I calculated the formation energy and volume per atom of 11 crystals of space group I-42m with SevenNet-l3i5, using SevenNet, and the values are collected in the table below.

| crystal | formation energy (eV/atom) | volume per atom (Å³) |
|---|---|---|
| MgAg2GeTe4 | −0.28 | 33.0 |
| Rb3NaO12 | −0.62 | 18.6 |
| AgIO4 | −0.08 | 17.8 |
| Ba6SiGeO10 | −2.67 | 17.7 |
| CsLaSn2O6 | −1.94 | 14.5 |
| RbLaSn2O6 | −2.04 | 14.0 |
| KLaSn2O6 | −2.09 | 13.7 |
| NaLaSn2O6 | −2.09 | 13.3 |
| LiScZr2O6 | −2.94 | 12.9 |
| KScNb2O6 | −2.48 | 12.5 |
| Hf3NbO8 | −3.17 | 11.4 |

There is a loose tendency for crystals with a higher formation energy to have a larger volume per atom too. KLaSn2O6 and Ba6SiGeO10 don't fit the trend. Although KLaSn2O6 has the higher formation energy (−2.09 eV/atom versus −2.67 eV/atom), its volume per atom is smaller: 13.7 Å³ against 17.7 Å³. AgIO4 comes out on top in formation energy at −0.08 eV/atom, while Hf3NbO8 sits at the bottom with −3.17 eV/atom.